### Substitution energy, change in volume per atom and distance to the site's neighbours of tantalum-doped crystals: calculated values

The substitution energy, change in volume per atom and distance to the site's neighbours of 20 tantalum-doped crystals were obtained from SevenNet-l3i5 calculations performed with SevenNet 0.13.0 and are collected in the table.

```
crystal   crystal structure                      defect  substitution energy (eV)  change in volume (%)  mean distance to neighbours (Å)
Zr3GeO8               I-42m  Ta-doped, cell of 24 atoms                      1.95                  −1.0                            1.934
TiSnO4                I-4m2  Ta-doped, cell of 30 atoms                     −4.23                  −0.1                            1.990
SrTiO3     cubic perovskite  Ta-doped, cell of 35 atoms                      0.45                   1.5                            1.990
NbO2                 I4_1/a  Ta-doped, cell of 24 atoms                     −0.65                  −0.2                            2.039
TiSiC2                 P3m1  Ta-doped, cell of 48 atoms                      0.35                   0.5                            2.041
WSiC2                  P3m1  Ta-doped, cell of 32 atoms                     −0.67                   1.1                            2.100
TiNbAlC               P-3m1  Ta-doped, cell of 32 atoms                      0.15                   0.2                            2.156
ZnS                wurtzite  Ta-doped, cell of 36 atoms                      1.75                   1.2                            2.386
CrSi2                I4/mmm  Ta-doped, cell of 27 atoms                      1.02                   3.2                            2.582
V                       bcc  Ta-doped, cell of 32 atoms                      0.19                   1.0                            2.681
W3Mo4                   R3m  Ta-doped, cell of 28 atoms                     −0.52                   0.2                            2.773
NbAl10Mo                R-3  Ta-doped, cell of 48 atoms                      0.37                   0.5                            2.824
Nb3W                  Fm-3m  Ta-doped, cell of 32 atoms                      0.48                   0.6                            2.874
ScFe2           cubic Laves  Ta-doped, cell of 24 atoms                      0.21                  −0.5                            2.887
TiCr2           cubic Laves  Ta-doped, cell of 24 atoms                      0.15                   0.7                            2.891
HfFe2           cubic Laves  Ta-doped, cell of 24 atoms                      0.49                  −0.8                            2.902
Ti2Rh                I4/mmm  Ta-doped, cell of 27 atoms                      0.31                   0.5                            2.918
Ti3Au                 Pm-3n  Ta-doped, cell of 32 atoms                      0.49                   0.5                            2.982
ZrV2            cubic Laves  Ta-doped, cell of 24 atoms                     −0.49                  −1.1                            3.006
Hf2Ge                I4/mcm  Ta-doped, cell of 24 atoms                      0.56                  −0.8                            3.191
```

From the values obtained, no clear connection between the substitution energy and the distance to the site's neighbours is found. The highest substitution energy in the table is found for Ta-doped Zr3GeO8 (1.95 eV), and the lowest for Ta-doped TiSnO4 (−4.23 eV).

All defects are neutral. Their energies are given for atoms exchanged with the pure elements.